This page collects calculated maximum atomic spin moment and change in volume per atom for 9 point defects in crystals that contain aluminium. The calculations used PBE as implemented in VASP 6.6.1.

| crystal | crystal structure | defect | max. spin moment of an atom (μB) | change in volume (%) |
|---|---|---|---|---|
| AlFeCo2 | P4/mmm | 25% Ge | 2.845 | 0.3 |
| Al4Co | R-3m | 14.3% Mn | 2.838 | 0.5 |
| Al3CoAg2 | P3m1 | Cd-doped, cell of 24 atoms | 0.732 | 1.9 |
| Al2CoNi | P4/mmm | 25% Au | 0.640 | 4.5 |
| AlGaO3 | C2/m | 16.7% N | 0.471 | 2.5 |
| Al5InN6 | Cm | C-doped, cell of 36 atoms | 0.279 | 0.9 |
| ScAlN2 | P3m1 | 11.1% Cd | 0.184 | 2.1 |
| ScAl2Ga3N6 | P31m | 16.7% Pb | 0.139 | 4.9 |
| YAlO3 | R-3c | Cd-doped, cell of 40 atoms | 0.089 | 5.1 |

The largest change in volume per atom in the table belongs to Cd-doped YAlO3 (5.1 %), the smallest to AlFeCo2 with 25% Ge (0.3 %). The maximum atomic spin moment and the change in volume per atom tend to move in opposite directions: where the maximum atomic spin moment is larger, the change in volume per atom is usually smaller. The tendency does not hold for Al2CoNi with 25% Au and C-doped Al5InN6. With a maximum atomic spin moment of 0.640 μB against 0.279 μB, Al2CoNi with 25% Au still has a change in volume per atom of 4.5 %, which is larger than the 0.9 % of C-doped Al5InN6.